The table below lists the defect formation energy and outward shift of the neighbours of 8 point defects in crystals that contain nitrogen, all calculated with PET-OMat-S in UPET 0.3.1.

| crystal | crystal structure | defect | defect formation energy (eV) | mean outward shift of neighbours (Å) |
|---|---|---|---|---|
| Si5GeN8 | Pm | Si vacancy (site 2 of 5), cell of 27 atoms | 11.18 | 0.1 |
| GaAl3N4 | P3m1 | Ga vacancy, +3% biaxial strain in the (0001) plane, cell of 31 atoms | 6.97 | 0.2 |
| Al3B5N8 | Cm | Al vacancy (site 1 of 3), cell of 31 atoms | 6.81 | 0.0 |
| HfTiN2 | P4/mmm | Hf vacancy, cell of 31 atoms | 3.11 | 0.0 |
| GaInAsN | R3m | As-on-Ga antisite, cell of 28 atoms | 1.66 | -0.1 |
| Nb2VCN2 | I4/mmm | Nb-on-V antisite, cell of 30 atoms | -0.10 | 0.1 |
| SiGe3Sn2N8 | Pm | Si-on-Ge antisite (site 1 of 3), cell of 28 atoms | -2.56 | -0.1 |
| Si3Sn3N8 | Pm | Si-on-Sn antisite (site 2 of 3), cell of 28 atoms | -3.80 | -0.2 |

The highest defect formation energy in the table belongs to the Si vacancy in Si5GeN8 (11.18 eV), and the lowest to the Si-on-Sn antisite in Si3Sn3N8 (-3.80 eV). On the whole, the outward shift of the neighbours is larger where the defect formation energy is higher, although the trend is not strict. An example of an exception is provided by the Al vacancy in Al3B5N8 and the Nb-on-V antisite in Nb2VCN2. The defect formation energy is higher for the Al vacancy in Al3B5N8 (6.81 eV) than for the Nb-on-V antisite in Nb2VCN2 (-0.10 eV), but the outward shift of the neighbours is smaller for the Al vacancy in Al3B5N8, at 0.0 Å against 0.1 Å. All defects are taken to be neutral, with energies given for exchange of atoms with the pure elements.